**Maximum gap near the Fermi level and defect formation energy for a set of point defects in crystals that contain silver**

Using GPAW 26.7.0 with PBE, I obtained maximum gap near the Fermi level and defect formation energy for 8 point defects in crystals that contain silver. These are listed in the table.

| crystal | crystal structure | defect | max. gap near the Fermi level (eV) | defect formation energy (eV) |
|---|---|---|---|---|
| Ag4SeS | Amm2 | Cu interstitial, cell of 25 atoms | 0.237 | 0.915 |
| KAgGeF6 | F-43m | K vacancy, cell of 35 atoms | 2.815 | 4.968 |
| AgGaS2 | I-42d | Ga vacancy, cell of 31 atoms | 1.053 | 4.196 |
| NaAg3Br2Cl2 | P4mm | Cl vacancy (next to 2 Ag and 4 Na), cell of 31 atoms | 0.696 | 3.364 |
| In2CuAgS4 | I-4 | Ag vacancy, cell of 31 atoms | 0.310 | 0.731 |
| Na2AgBi3S6 | C2/m | Bi vacancy (site 1 of 2), cell of 23 atoms | 1.123 | 2.801 |
| Ag2BrCl | R-3m | Cl vacancy, −1.5% biaxial strain in the (0001) plane, cell of 27 atoms | 0.578 | 2.707 |
| CrAgSe2 | R3m | Ag-on-Cr antisite, +1% biaxial strain in the (0001) plane, cell of 28 atoms | 0.330 | 1.798 |

I find the largest maximum gap near the Fermi level for the K vacancy in KAgGeF6 (2.815 eV) and the smallest for the Cu interstitial in Ag4SeS (0.237 eV). Sorting by maximum gap near the Fermi level shows a tendency: the crystals with a larger maximum gap near the Fermi level mostly have a higher defect formation energy. An exception is the Ag vacancy in In2CuAgS4: its maximum gap near the Fermi level (0.310 eV) is larger than that of the Cu interstitial in Ag4SeS (0.237 eV), yet its defect formation energy (0.731 eV) is lower than that of the Cu interstitial in Ag4SeS (0.915 eV). The pure elements serve as the source and sink of exchanged atoms, and the defects are neutral.